### Comparison of density of states near the Fermi level, maximum atomic spin moment, substitution energy and distance to the site's neighbours across manganese-doped crystals

The following values of density of states near the Fermi level, maximum atomic spin moment, substitution energy and distance to the site's neighbours were computed for 9 manganese-doped crystals. All calculations were performed with PBEsol in VASP.

| crystal | crystal structure | defect | DOS within 0.4 eV of the Fermi level (states/eV per atom) | max. spin moment of an atom (μB) | substitution energy (eV) | mean distance to neighbours (Å) |
|---|---|---|---|---|---|---|
| Rh3Pb2Se2 | R-3m | Mn-doped, cell of 28 atoms | 0.4 | 4.30 | 1.053 | 2.89 |
| Pt | fcc | Mn-doped, cell of 27 atoms | 1.4 | 3.66 | −1.354 | 2.73 |
| Mg6GaCu | Amm2 | Mn-doped, cell of 32 atoms | 0.4 | 3.40 | 0.709 | 2.90 |
| Ti | fcc | Mn-doped, cell of 27 atoms | 1.6 | 2.75 | 0.404 | 2.84 |
| Fe9Co7 | Pm-3m | Mn-doped, cell of 32 atoms | 0.8 | 2.70 | 0.473 | 2.43 |
| Al2Cu | P-3m1 | Mn-doped, cell of 27 atoms | 0.3 | 2.43 | 0.381 | 2.69 |
| Fe2As | P4/nmm | Mn-doped, cell of 24 atoms | 1.0 | 2.14 | 0.074 | 2.50 |
| Ti2NbMoSi4 | Pmm2 | Mn-doped, cell of 32 atoms | 0.6 | 1.83 | 0.894 | 2.61 |
| CoSi2 | fluorite | Mn-doped, cell of 24 atoms | 0.4 | 1.06 | 1.376 | 2.33 |

The distance to the site's neighbours ranges from 2.33 Å for Mn-doped CoSi2 to 2.90 Å for Mn-doped Mg6GaCu. The distance to the site's neighbours and the maximum atomic spin moment are seen to rise together in most cases, so that crystals with a larger distance to the site's neighbours tend to show a larger maximum atomic spin moment. An exception to this is found in Mn-doped Ti2NbMoSi4 and Mn-doped Fe9Co7. The distance to the site's neighbours of Mn-doped Ti2NbMoSi4 is larger (2.61 Å against 2.43 Å), yet its maximum atomic spin moment is smaller, at 1.83 μB compared with 2.70 μB.